Calculated electron affinity and band gap of films with (110) faces

Below are 10 films with (110) faces with their electron affinity and band gap, as calculated using GPAW with HSE06@PBE. The crystal structures had been relaxed with PBEsol before these calculations.

```
crystal      crystal structure                     film  electron affinity (eV)  band gap (eV)
CsBr(110)            CsCl type                   12.0 Å                   1.008           5.05
Rb2IBr(110)             P4/mmm                   10.6 Å                   1.389           5.02
CsI(110)             rock salt                   13.5 Å                   1.392           4.40
MgS(110)             rock salt                    7.3 Å                   3.077           2.85
CdSe(110)          zinc blende                    4.3 Å                   3.562           2.69
CdS(110)                     –   10 Å, S at the surface                   4.111           2.49
GaAlN2(110)                  –  10 Å, Al at the surface                   3.268           1.82
AlAs(110)          zinc blende                   10.0 Å                   4.362           1.38
HgS(110)                     –   12 Å, S at the surface                   4.945           1.15
PtI2(110)               P2_1/c                   10.3 Å                   4.746           0.99
```

The largest band gap in the table belongs to CsBr(110) (5.05 eV), the smallest to PtI2(110) (0.99 eV). Crystals with a larger band gap mostly have a smaller electron affinity, though not in every case. Compare CdSe(110) with GaAlN2(110). The band gap of CdSe(110) is larger (2.69 eV against 1.82 eV), yet its electron affinity (3.562 eV) is larger than that of GaAlN2(110) (3.268 eV).